The following table gives calculated change in volume per atom and distance to the site's neighbours for 14 point defects in crystals that contain zirconium. The calculations used PET-OMat-S and were carried out in UPET.

```
crystal        crystal structure                                                               defect  change in volume (%)  mean distance to neighbours (Å)
Zr4Hf                      P-6m2                                                                25% Y                 1.685                            3.314
ZrTi2                     P6/mmm                                                              8.33% Y                 0.897                            3.149
Zr3Hf                   P6_3/mmc                                            W-doped, cell of 24 atoms                -1.494                            3.136
ZrFe2                   I4_1/amd  Sc-doped, −1.5% biaxial strain in the (001) plane, cell of 24 atoms                -0.147                            2.900
ZrHf4Ti2IrSi8                 Pm                                                               25% Na                 1.221                            2.773
ZrTiVN3                     P3m1                                                             16.7% Cl                11.922                            2.742
ZrTi3Si4                  Cmc2_1                                           Al-doped, cell of 32 atoms                 0.801                            2.657
Ba2ZrO4                   I4/mmm                                           As-doped, cell of 35 atoms                 5.815                            2.591
Zr3HfN4                     Imm2                                                             12.5% Cl                 6.360                            2.508
ZrN                    rock salt                                                                25% C                 1.828                            2.312
ZrC                    rock salt                                           Ta-doped, cell of 32 atoms                -1.043                            2.288
ZrHfN                     Pmn2_1                                                                25% C                 1.380                            2.280
ZrO2                        Ccce                     12.5% Y, +1.5% biaxial strain in the (110) plane                 1.095                            2.274
ZrHfO4                      P2_1                                           Cu-doped, cell of 24 atoms                -1.002                            2.167
```

The distance to the site's neighbours and the change in volume per atom of these crystals do not follow each other in any clear way. Of the crystals listed, Zr4Hf with 25% Y has the largest distance to the site's neighbours (3.314 Å) and Cu-doped ZrHfO4 has the smallest distance to the site's neighbours (2.167 Å). The mean distance to the site's neighbours is 2.344 Å among the 3 crystals that contain oxygen and 2.733 Å among those that do not. ZrHf4Ti2IrSi8 with 25% Na and ZrTiVN3 with 16.7% Cl have nearly the same distance to the site's neighbours (2.773 Å and 2.742 Å), but clearly different change in volume per atom: 1.221 % against 11.922 %.